For 8 crystals of space group Pmmn, the lattice parameter a, formation energy and band gap were calculated with PBE+D3(BJ), using GPAW, and the results are collected in the table. The column of mean atomic mass comes from the formula, not from the calculations.

\begin{tabular}{lrrrr}
\hline
crystal & a (Å) & formation energy (eV/atom) & band gap (eV) & mean atomic mass (u) \\
\hline
ZrMoS4 & 3.316 & -1.149 & 0.0 & 52.6 \\
NbWS4 & 3.230 & -1.070 & 0.0 & 67.5 \\
TiPBr & 3.507 & -1.020 & 0.0 & 52.9 \\
WMoS4 & 3.151 & -0.994 & 0.8 & 68.0 \\
TaWSe4 & 3.346 & -0.676 & 0.0 & 113.4 \\
CuSe & 2.792 & -0.024 & 0.0 & 71.3 \\
CuTe & 3.131 & -0.018 & 0.0 & 95.6 \\
CuS & 2.666 & -0.009 & 0.0 & 47.8 \\
\hline
\end{tabular}

Of all crystals in the table, TiPBr has the largest lattice parameter a, at 3.507 Å, and CuS the smallest, at 2.666 Å. Crystals with a higher formation energy tend to have a smaller lattice parameter a. The tendency does not hold for TiPBr compared with ZrMoS4. With -1.020 eV/atom its formation energy is higher than the -1.149 eV/atom of ZrMoS4, while its lattice parameter a of 3.507 Å is larger than 3.316 Å. The tendency is broken by TaWSe4 and NbWS4 as well. Here the higher formation energy belongs to TaWSe4, -0.676 eV/atom as opposed to -1.070 eV/atom, whereas the lattice parameter a is larger for TaWSe4 (3.346 Å) than for NbWS4 (3.230 Å). Averaged over the 3 crystals that contain copper, the lattice parameter a is 2.863 Å, and over the remaining ones it is 3.310 Å. Moving one element down its group gives the series CuS 2.666 Å, CuSe 2.792 Å, CuTe 3.131 Å, and the lattice parameter a rises throughout.

Band gaps calculated with PBE+D3(BJ) are usually smaller than measured ones.